This table collects PBEsol results for the formation energies of 11 crystals that contain rhodium. I performed the calculations with Quantum ESPRESSO 7.5. Unlike the other columns, the mean atomic mass requires no calculation and is derived from the formula alone.

<table>
<tr><th>crystal</th><th>structure</th><th>formation energy (eV/atom)</th><th>mean atomic mass (u)</th></tr>
<tr><td>Sr4RhSbO8</td><td>C2/m</td><td>-2.25</td><td>50</td></tr>
<tr><td>Al3Rh2Ru</td><td>P-3m1</td><td>-0.99</td><td>65</td></tr>
<tr><td>Al2NiRh</td><td>P4/mmm</td><td>-0.85</td><td>54</td></tr>
<tr><td>Al6Co2RhRu3</td><td>Cmmm</td><td>-0.71</td><td>57</td></tr>
<tr><td>NiRh2O4</td><td>spinel</td><td>-0.68</td><td>47</td></tr>
<tr><td>RhB</td><td>NiAs type</td><td>-0.43</td><td>57</td></tr>
<tr><td>Cd2Rh</td><td>P4/mmm</td><td>-0.11</td><td>109</td></tr>
<tr><td>Pt3Rh</td><td>Cmmm</td><td>0.00</td><td>172</td></tr>
<tr><td>RhPbAsP</td><td>P3m1</td><td>0.00</td><td>104</td></tr>
<tr><td>Pt5Rh2Ru7</td><td>P3m1</td><td>0.02</td><td>135</td></tr>
<tr><td>CoRh</td><td>P3m1</td><td>0.06</td><td>81</td></tr>
</table>

In general, the formation energy is higher where the mean atomic mass is higher, although the trend is not strict. Compare Al3Rh2Ru and NiRh2O4. The mean atomic mass of Al3Rh2Ru is higher (65 u against 47 u), but its formation energy is lower (-0.99 eV/atom against -0.68 eV/atom), contrary to the tendency. I find the highest formation energy for CoRh and the lowest for Sr4RhSbO8, at 0.06 eV/atom and -2.25 eV/atom respectively.